**Crystals that contain palladium and their calculated density, density of states near the Fermi level and volume per atom**

The following table reports calculated values of the density, density of states near the Fermi level and volume per atom for 12 crystals that contain palladium, obtained at the HISS level in the unnamed plane-wave code. Some of the crystals considered here exist only on paper, and calculations of this kind do not reveal whether all of them can be made.

| crystal | structure | density (g/cm³) | DOS within 0.2 eV of the Fermi level (states/eV per atom) | volume per atom (Å³) |
|---|---|---|---|---|
| PdPt2 | I4/mmm | 18.5 | 1.1 | 14.872 |
| TaPd | R-3m | 14.6 | 0.7 | 16.288 |
| PdSnBr6 | R-3 | 5.0 | 0.4 | 29.022 |
| TaPd | P4/nmm | 14.7 | 0.3 | 16.245 |
| AuPdSn4 | P4/mmm | 9.1 | 0.3 | 23.663 |
| In2Pd | antifluorite | 8.6 | 0.3 | 21.629 |
| NiAgPd4Sn2 | Pmmm | 10.9 | 0.3 | 15.728 |
| NiCuPd4Sn2 | Pmmm | 10.9 | 0.3 | 15.020 |
| NiAuPd4Sn2 | Pmmm | 12.2 | 0.3 | 15.680 |
| PdTeSe | P3m1 | 7.9 | 0.3 | 21.947 |
| NiCuPd2Sn4 | C2/m | 9.0 | 0.3 | 18.724 |
| CuPd | CsCl type | 10.4 | 0.2 | 13.515 |

The highest density in the set belongs to PdPt2 (18.5 g/cm³), and the lowest to PdSnBr6 (5.0 g/cm³). On the whole, the density and the volume per atom move in opposite directions: where the density is higher, the volume per atom is usually smaller. A counterexample is provided by TaPd (P4/nmm), whose density is higher than that of CuPd (14.7 g/cm³ against 10.4 g/cm³) while its volume per atom is larger (16.245 Å³ against 13.515 Å³). The larger volume per atom of TaPd (P4/nmm) is more than offset by the heavier atoms it contains, with a mean mass of 144 u compared with 85 u for CuPd, and this is why TaPd (P4/nmm) is the denser of the two.